Calculated band gap and formation energy for crystals that contain scandium

Here are 10 crystals that contain scandium with their band gap and formation energy. These values come from r2SCAN+rVV10 calculations run in VASP.

```
crystal      structure  band gap (eV)  formation energy (eV/atom)
Sc5GaN6          P-62m           1.17                      -1.838
ScPbPI2          P-6m2           1.03                      -0.714
ScInN2          P4/mmm           1.02                      -1.105
ScGe2SbSe5        P3m1           0.71                      -0.680
ScBN2             Pmm2           0.61                      -0.924
ScB2N3           P-6m2           0.00                      -0.435
Sc2GeTe4          R-3m           0.00                      -0.363
Sc3Ge2BiTe8         Pm           0.00                      -0.787
ScGe2SbTe5         R3m           0.00                      -0.433
ScGe3BiTe6         R3m           0.00                      -0.371
```

- The highest formation energy in the table belongs to Sc2GeTe4 (-0.363 eV/atom). The lowest belongs to Sc5GaN6 (-1.838 eV/atom).
- As a rough rule, crystals with a higher formation energy here tend to have a smaller band gap, though not in every case.
- Compare ScPbPI2 with ScBN2. Although ScPbPI2 has the higher formation energy, -0.714 eV/atom against -0.924 eV/atom, its band gap of 1.03 eV is larger than that of ScBN2, 0.61 eV.
- Among the 4 crystals that contain nitrogen, the mean formation energy is -1.076 eV/atom. The remaining crystals give -0.558 eV/atom.